Crystals that contain potassium: band gap and volume per atom

Here we report the band gap and volume per atom for 13 crystals that contain potassium, all calculated with r2SCAN using the unnamed plane-wave code.

```json
[
  {"crystal": "K4I3Cl", "structure": "Pm-3m", "band gap (eV)": 4.7, "volume per atom (Å³)": 41.841},
  {"crystal": "KAlTe2", "structure": "I4/mcm", "band gap (eV)": 2.2, "volume per atom (Å³)": 32.736},
  {"crystal": "K3Na2Br5", "structure": "I4/mmm", "band gap (eV)": 4.8, "volume per atom (Å³)": 32.549},
  {"crystal": "K2NiCl4", "structure": "P4/mmm", "band gap (eV)": 0.9, "volume per atom (Å³)": 28.538},
  {"crystal": "KNaBi8I2O12", "structure": "Immm", "band gap (eV)": 2.5, "volume per atom (Å³)": 25.650},
  {"crystal": "KTlO", "structure": "C2/m", "band gap (eV)": 1.5, "volume per atom (Å³)": 23.457},
  {"crystal": "K2HN", "structure": "R3m", "band gap (eV)": 0.9, "volume per atom (Å³)": 20.524},
  {"crystal": "K2HfPbO4", "structure": "P-3m1", "band gap (eV)": 0.0, "volume per atom (Å³)": 18.656},
  {"crystal": "K2CO3", "structure": "P6_3/mmc", "band gap (eV)": 4.1, "volume per atom (Å³)": 16.245},
  {"crystal": "K2Na3F5", "structure": "I4/mmm", "band gap (eV)": 6.7, "volume per atom (Å³)": 15.170},
  {"crystal": "KAsF6", "structure": "R-3", "band gap (eV)": 6.5, "volume per atom (Å³)": 13.811},
  {"crystal": "KTaO3", "structure": "Amm2", "band gap (eV)": 2.6, "volume per atom (Å³)": 12.714},
  {"crystal": "KErZnH6", "structure": "P3m1", "band gap (eV)": 0.2, "volume per atom (Å³)": 10.335}
]
```

We see no clear link between the band gap and the volume per atom across this table. The volume per atom ranges from 10.335 Å³ for KErZnH6 to 41.841 Å³ for K4I3Cl.